## A comparison of effective electron mass and minimum direct gap for crystals that contain zinc

In the following table I have gathered the effective electron mass and minimum direct gap of 18 crystals that contain zinc, which were obtained from PBEsol calculations carried out in FLEUR MaX-R8.1. The crystal structures used here had already been relaxed with PBE before these calculations were carried out.

\begin{tabular}{lrrr}
\hline
crystal & structure & electron mass (mₑ) & minimum direct gap (eV) \\
\hline
ZnCdTeSe & P3m1 & 0.06 & 0.54 \\
ZnSe & wurtzite & 0.09 & 1.06 \\
Zn2CdHgS4 & P3m1 & 0.09 & 0.56 \\
Zn3SeS2 & P3m1 & 0.13 & 1.31 \\
MgZnSe2 & P-4m2 & 0.13 & 1.61 \\
MgZn2CdO4 & P3m1 & 0.14 & 0.40 \\
SrMgZnN2 & P2/c & 0.14 & 1.00 \\
Zn4CdS5 & I-4m2 & 0.15 & 1.55 \\
Mg2Zn3O5 & R3m & 0.21 & 1.24 \\
ZnHg2Te3 & C2 & 0.23 & 0.84 \\
MgZnO2 & R-3m & 0.26 & 2.66 \\
Na2ZnO2 & Ibam & 0.29 & 1.35 \\
Mg2ZnO3 & P-3m1 & 0.29 & 2.93 \\
Mg3Zn2O5 & R-3m & 0.30 & 2.18 \\
Mg4ZnO5 & I4/m & 0.31 & 3.57 \\
Zn3CdF8 & Pm-3m & 0.37 & 3.01 \\
ZnF2 & rutile & 0.42 & 3.40 \\
Zn4PbS5 & I-4m2 & 0.68 & 1.64 \\
\hline
\end{tabular}

Of all the crystals in the table, Zn4PbS5 has the largest effective electron mass at 0.68 mₑ, while ZnCdTeSe has the smallest effective electron mass at 0.06 mₑ. There is a tendency in the table for a larger minimum direct gap to go together with a larger effective electron mass, even if not every crystal fits it. Not all crystals fit this pattern, as the case of MgZnSe2 and ZnHg2Te3 shows: the minimum direct gap of MgZnSe2 is larger (1.61 eV against 0.84 eV), while its effective electron mass is smaller (0.13 mₑ against 0.23 mₑ).